For 9 crystals that contain arsenic, we calculated the volume per atom, density and density of states near the Fermi level with PBEsol in GPAW, and the results are collected in the table below. Unlike the other columns, the mean atomic mass is obtained from the formula rather than from the calculations.

| crystal | structure | volume per atom (Å³) | density (g/cm³) | DOS within 0.2 eV of the Fermi level (states/eV per atom) | mean atomic mass (u) |
|---|---|---|---|---|---|
| WSiAs | P4/nmm | 15.2 | 10.42 | 0.51 | 96 |
| Ru2AsP | Pmn2_1 | 14.0 | 9.10 | 0.59 | 77 |
| MoAs | I4_1md | 15.9 | 8.92 | 0.71 | 85 |
| Cu3As | Cu3Au type | 12.7 | 8.71 | 0.29 | 66 |
| Cr4MoAs4C | P3m1 | 12.9 | 7.95 | 0.71 | 62 |
| NbWAsP3 | Cm | 15.5 | 7.92 | 0.40 | 74 |
| LiSn2As2 | R-3m | 22.8 | 5.74 | 0.30 | 79 |
| SrZrAs2 | R-3m | 24.1 | 5.67 | 0.18 | 82 |
| Sn3As2 | Pn-3m | 29.8 | 5.64 | 0.34 | 101 |

Sn3As2 shows the largest volume per atom in the set, 29.8 Å³, and Cu3As the smallest, 12.7 Å³. Crystals with a higher mean atomic mass tend to have a larger volume per atom as well. One departure from this trend involves WSiAs and LiSn2As2: although the mean atomic mass of WSiAs is higher (96 u versus 79 u), its volume per atom, 15.2 Å³, is smaller than that of LiSn2As2, 22.8 Å³.